For 13 crystals that contain vanadium, we calculated the maximum atomic spin moments. The calculations used WC and were carried out in Quantum ESPRESSO. These calculations start from structures relaxed with r2SCAN. No calculation was needed for the mean atomic mass. The chemical formula fixes it.

| crystal | structure | mean atomic mass (u) | max. spin moment of an atom (μB) |
|---|---|---|---|
| Ti2VWSe8 | Cmm2 | 80 | 1.320 |
| RbVBr3 | P6_3/mmc | 75 | 2.535 |
| SrVAs2 | P2_1/c | 72 | 1.009 |
| Ba2VPN4 | P4mm | 52 | 0.551 |
| RbV2BiO6 | I-42m | 49 | 0.287 |
| VWO5 | Pmn2_1 | 45 | 0.544 |
| VCdO3 | Cmcm | 42 | 0.682 |
| TiV2WO8 | P2 | 38 | 1.397 |
| Ti2VWO8 | Cmm2 | 38 | 1.407 |
| NbVO4 | Cmmm | 35 | 1.390 |
| MgV2ZnF10 | C2 | 27 | 1.473 |
| TiVO4 | Pnc2 | 27 | 0.756 |
| MgVO3 | Cmcm | 25 | 0.691 |

At the top of the maximum atomic spin moment scale sits RbVBr3, with 2.535 μB. At the bottom sits RbV2BiO6, with 0.287 μB. For this set of crystals, the mean atomic mass does not track the maximum atomic spin moment.